The table lists the mean nearest-neighbour distance, formation energy and lattice parameter b of 7 crystals of space group P2/m. All values were calculated with r2SCAN+D3(BJ) in the unnamed plane-wave code.

| crystal | mean nearest-neighbour distance (Å) | formation energy (eV/atom) | b (Å) |
|---|---|---|---|
| NbPtSe2S2 | 2.467 | -0.66 | 3.56 |
| In4Se3S3 | 2.614 | -0.73 | 3.88 |
| CaCuAuSn2 | 2.734 | -0.42 | 4.33 |
| Al4Se3S3 | 2.399 | -1.07 | 3.56 |
| AsPTe3 | 2.782 | 0.11 | 3.97 |
| Ga4Se3S3 | 2.434 | -0.62 | 3.61 |
| ZrHf2TiS8 | 2.499 | -1.80 | 3.59 |

AsPTe3 has the largest mean nearest-neighbour distance in the table, at 2.782 Å. Al4Se3S3 has the smallest mean nearest-neighbour distance, at 2.399 Å. Crystals with a larger lattice parameter b mostly have a larger mean nearest-neighbour distance as well. This is a trend, not a strict rule. CaCuAuSn2 does not fit the trend when compared with AsPTe3. It has the larger lattice parameter b of the two (4.33 Å and 3.97 Å). However, its mean nearest-neighbour distance is smaller (2.734 Å and 2.782 Å). In the series Al4Se3S3 2.399 Å, Ga4Se3S3 2.434 Å, In4Se3S3 2.614 Å, one element moves down its group. The mean nearest-neighbour distance goes up every time.